# Crystals that contain tungsten, with calculated formation energy and volume per atom

This entry gives formation energy and volume per atom for 8 crystals that contain tungsten. The values come from LDA calculations in VASP 6.6.1. Mean atomic mass does not depend on the calculations. The formula fixes it.

| crystal | formation energy (eV/atom) | mean atomic mass (u) | volume per atom (Å³) |
|---|---|---|---|
| Hf2TiWO8 (Cmmm) | −3.302 | 59.72 | 11.411 |
| WMoO6 (Imma) | −2.381 | 46.97 | 13.623 |
| Au4WO4 (I4/mmm) | −0.547 | 115.08 | 14.868 |
| Pt4W (I4/m) | −0.294 | 192.83 | 14.802 |
| TiFe8W3 (P3m1) | −0.246 | 87.18 | 11.434 |
| WSiGe (Cmcm) | −0.213 | 94.85 | 13.955 |
| CoWGe (P3_112) | 0.060 | 105.13 | 13.084 |
| TaW14Mo (I-42m) | 0.073 | 178.17 | 15.723 |

TaW14Mo has the largest volume per atom in the table, 15.723 Å³. Hf2TiWO8 has the smallest volume per atom, 11.411 Å³. There is a tendency here. Crystals with a larger volume per atom usually have a higher mean atomic mass. Compare WMoO6 with TiFe8W3. WMoO6 has the larger volume per atom (13.623 Å³ against 11.434 Å³), but its mean atomic mass is lower (46.97 u against 87.18 u). The volume per atom is almost equal for Au4WO4 (14.868 Å³) and Pt4W (14.802 Å³). The mean atomic mass is not: 115.08 u against 192.83 u.